Calculations with MACE-MPA-0 in MACE supply the elastic constant C11, elastic constant C12, mean nearest-neighbour distance and Young's modulus of 10 crystals that contain lead, which the following table sets side by side.

```
crystal     structure  C11 (GPa)  C12 (GPa)  mean nearest-neighbour distance (Å)  Young's modulus (GPa)
Li2SnPb        P4/mmm       55.7      13.50                               3.0502                   36.7
Si9Pb           I-4m2      128.8      31.69                               2.4026                   85.6
Li4HgRh2Pb        R3m      108.8      50.37                               2.7088                   47.2
Ga2HgPb2O6       R-3m       99.4      57.76                               1.9604                   31.1
HfAg2PbO4       P-3m1      140.3      64.25                               2.1317                   47.9
LiOsPb2O6       Fm-3m       92.1      67.98                               2.1122                   68.9
Li2PbSb2O7     I4/mmm      241.5      82.38                               2.0657                  169.9
Nb6GaPb          Pm-3      220.6      83.38                               2.6671                  160.7
Si2PbC3          P3m1      322.2      90.84                               1.9618                  232.1
Si5PbC6          P3m1      390.8     100.45                               1.9317                  296.2
```

Si5PbC6 has the highest elastic constant C12 in the table, 100.45 GPa, while Li2SnPb has the lowest, 13.50 GPa. Where the Young's modulus is higher, the elastic constant C12 tends to be higher too. With a Young's modulus of 85.6 GPa, Si9Pb outranks Ga2HgPb2O6 at 31.1 GPa. Its elastic constant C12, however, comes out lower: 31.69 GPa for Si9Pb against 57.76 GPa for Ga2HgPb2O6.